I calculated the change in volume per atom, substitution energy and distance to the site's neighbours of 13 germanium-doped crystals with r2SCAN in the unnamed plane-wave code. The results are in the table.

| crystal | crystal structure | defect | change in volume (%) | substitution energy (eV) | mean distance to neighbours (Å) |
|---|---|---|---|---|---|
| SiC | P3m1 | Ge-doped, cell of 70 atoms | 2.311 | 4.61 | 2.1749 |
| ZnAlGaSe4 | I-4 | Ge-doped, cell of 35 atoms | 0.690 | 2.04 | 2.5419 |
| Ga3AlAs4 | P-42m | Ge-doped, −1.2% biaxial strain in the (001) plane, cell of 32 atoms | 0.731 | 1.82 | 2.5065 |
| HfNi2Si2 | I4/mmm | Ge-doped, cell of 45 atoms | 0.449 | 0.75 | 2.3149 |
| LaGaO3 | R-3c | Ge-doped, cell of 30 atoms | 1.671 | 3.01 | 2.0033 |
| ZrHfSi2O8 | I-4m2 | Ge-doped, cell of 48 atoms | 0.948 | 3.95 | 1.7308 |
| Ba3SnO | Pm-3m | Ge-doped, cell of 35 atoms | -0.684 | 0.74 | 3.8266 |
| Cs2AlAgCl6 | Fm-3m | Ge-doped, cell of 40 atoms | 1.112 | 3.57 | 2.5086 |
| Ti8C5 | R-3m | Ge-doped, cell of 26 atoms | 4.425 | 4.28 | 2.3437 |
| ZnS | P6_3mc | Ge-doped, cell of 48 atoms | 0.777 | 4.48 | 2.4449 |
| V2O5 | Pmmn | Ge-doped, cell of 28 atoms | -0.301 | 5.12 | 1.8319 |
| AlPt3 | Cu3Au type | Ge-doped, cell of 32 atoms | 0.362 | 1.80 | 2.7745 |
| Al | fcc | Ge-doped, cell of 36 atoms | 0.329 | 0.62 | 2.8413 |

Of the crystals in the table, Ge-doped Ba3SnO has the largest distance to the site's neighbours, 3.8266 Å, and Ge-doped ZrHfSi2O8 the smallest distance to the site's neighbours, 1.7308 Å. In most cases, the crystal with the larger distance to the site's neighbours has the lower substitution energy. An exception is Ge-doped Cs2AlAgCl6: its distance to the site's neighbours is larger than that of Ge-doped HfNi2Si2 (2.5086 Å against 2.3149 Å), yet its substitution energy is higher (3.57 eV against 0.75 eV). The defects are neutral, and their energies are for atoms exchanged with the pure elements.